Data brief on films that contain sulfur: band gap, ionisation energy and electron affinity

The table holds calculated band gap, ionisation energy and electron affinity for 7 films that contain sulfur. All runs used optB88-vdW in CP2K. The crystal structures were relaxed beforehand with r2SCAN.

| crystal | crystal structure | film | band gap (eV) | ionisation energy (eV) | electron affinity (eV) |
|---|---|---|---|---|---|
| HfSnS4(110) | Imma | 10.3 Å | 1.117 | 6.4 | 5.3 |
| ZnHgSeS(11-20) | P3m1 | 6.1 Å | 1.603 | 6.1 | 4.5 |
| Zn3SeS2(010) | Imm2 | 11.6 Å | 1.914 | 6.0 | 4.0 |
| Pb2TeS(11-20) | R-3m | 8.7 Å | 1.155 | 4.7 | 3.6 |
| ZrS2(100) | Pca2_1 | 12.8 Å | 1.208 | 4.6 | 3.4 |
| Ba2S3(110) | I4_1md | 8.3 Å | 2.022 | 4.5 | 2.5 |
| KHgS(001) | C2/m | 14.2 Å | 1.065 | 3.3 | 2.3 |

There is no evident trend connecting the band gap with the ionisation energy in these data. Ba2S3(110) has the largest band gap here (2.022 eV), while KHgS(001) has the smallest (1.065 eV).